Results for crystals of three elements: maximum zone-centre phonon frequency without LO shift, longitudinal speed of sound, shear modulus and elastic constant C33

The table below gives the maximum zone-centre phonon frequency without LO shift, longitudinal speed of sound, shear modulus and elastic constant C33 of 7 crystals of three elements, as calculated with PBE in CP2K.

```
crystal  structure  max. phonon at Γ, no LO shift (cm⁻¹)  longitudinal speed of sound (km/s)  shear modulus (GPa)  C33 (GPa)
NiPtRu2       P4mm                                 240.5                                 5.7                140.3     366.69
InBP2        P-4m2                                 629.3                                 6.2                 54.8     190.69
Al2PN         R-3m                                 484.1                                 7.7                 44.4     312.90
ScIrSi3       I4mm                                 447.4                                 5.3                 39.3     242.82
GaAlSb2       P3m1                                 306.9                                 4.2                 28.1     100.36
SiGeO4         I-4                                 946.5                                 4.6                 23.9      65.55
GaPO4          I-4                                1007.4                                 4.3                 20.1      56.93
```

Where the maximum zone-centre phonon frequency without LO shift is higher, the elastic constant C33 is mostly lower. This does not hold for Al2PN and GaAlSb2. The maximum zone-centre phonon frequency without LO shift of Al2PN is higher (484.1 cm⁻¹ against 306.9 cm⁻¹), but its elastic constant C33 is higher, at 312.90 GPa against 100.36 GPa. Of all crystals listed, GaPO4 has the highest maximum zone-centre phonon frequency without LO shift, at 1007.4 cm⁻¹, and NiPtRu2 the lowest, at 240.5 cm⁻¹.